This brief covers 12 point defects in crystals that contain oxygen. For each, it gives defect formation energy, maximum shift of a host atom and outward shift of the neighbours. The values come from MACE-MPA-0 calculations run in MACE.

\begin{tabular}{lrrrrr}
\hline
crystal & crystal structure & defect & defect formation energy (eV) & max. shift of a host atom (Å) & mean outward shift of neighbours (Å) \\
\hline
AlGaO3 & R3c & Al-on-Ga antisite, cell of 40 atoms & -2.9 & 0.072 & -0.06 \\
Sr2CaTa3O9 & P4/mmm & Ta vacancy (site 1 of 2), cell of 29 atoms & 0.6 & 0.374 & 0.11 \\
MgZn7O8 & P3m1 & Zn vacancy (site 5 of 7), cell of 47 atoms & 4.4 & 0.544 & 0.24 \\
Si3GeO8 & Pmmm & Si vacancy (site 3 of 3), cell of 35 atoms & 13.2 & 0.174 & 0.14 \\
GaInCdO4 & Imma & In vacancy, cell of 27 atoms & 8.2 & 0.172 & 0.13 \\
MgZnAl4O8 & Cm & O vacancy (site 4 of 8), cell of 27 atoms & 4.7 & 0.405 & -0.10 \\
GaInO3 & R32 & In vacancy, cell of 39 atoms & 7.0 & 0.344 & 0.13 \\
Sr2HfTiO6 & I4/m & Ti-on-Sr antisite, cell of 30 atoms & 2.6 & 0.725 & -0.07 \\
Na2IrO3 & C2/m & Na vacancy (site 3 of 3), cell of 35 atoms & 1.9 & 0.101 & 0.05 \\
Ba2SrTi3O9 & P4mm & O vacancy (site 5 of 6), cell of 29 atoms & 5.2 & 0.144 & 0.11 \\
Mg5ZnO6 & C2/m & Mg vacancy (site 3 of 3), cell of 23 atoms & 7.1 & 0.126 & 0.11 \\
Y2TaNbO8 & C2 & O vacancy (site 3 of 4), cell of 23 atoms & 6.2 & 0.152 & 0.15 \\
\hline
\end{tabular}

In this set, the maximum shift of a host atom does not follow the outward shift of the neighbours in any clear way. The defect energies are for neutral defects. Atoms are exchanged with the pure elements.